### Crystals that contain selenium: Poisson's ratio and elastic constant C12

The Poisson's ratio and elastic constant C12 listed here for 7 crystals that contain selenium are calculated values. We obtained them with PBE in VASP 6.6.1.

| crystal | Poisson's ratio | C12 (GPa) |
|---|---|---|
| HfSe2 (I-42d) | 0.19 | −0.7 |
| Zn3Se2S (I-4m2) | 0.29 | 27.4 |
| Zn4Te3Se (P3m1) | 0.29 | 33.5 |
| ZnCd2Se3 (P3m1) | 0.34 | 34.7 |
| ZnBeTeSe (P3m1) | 0.26 | 36.3 |
| Mg2Hg2SeS3 (P3m1) | 0.35 | 42.9 |
| ScInSe3 (P6_3/mmc) | 0.39 | 65.8 |

Of the crystals listed, ScInSe3 has the highest Poisson's ratio (0.39) and HfSe2 the lowest (0.19). As a rule, the Poisson's ratio is higher where the elastic constant C12 is higher. This is a tendency, not a strict law. Compare ZnBeTeSe with Zn3Se2S. Although ZnBeTeSe has the higher elastic constant C12 (36.3 GPa, against 27.4 GPa), its Poisson's ratio of 0.26 is lower than the 0.29 of Zn3Se2S.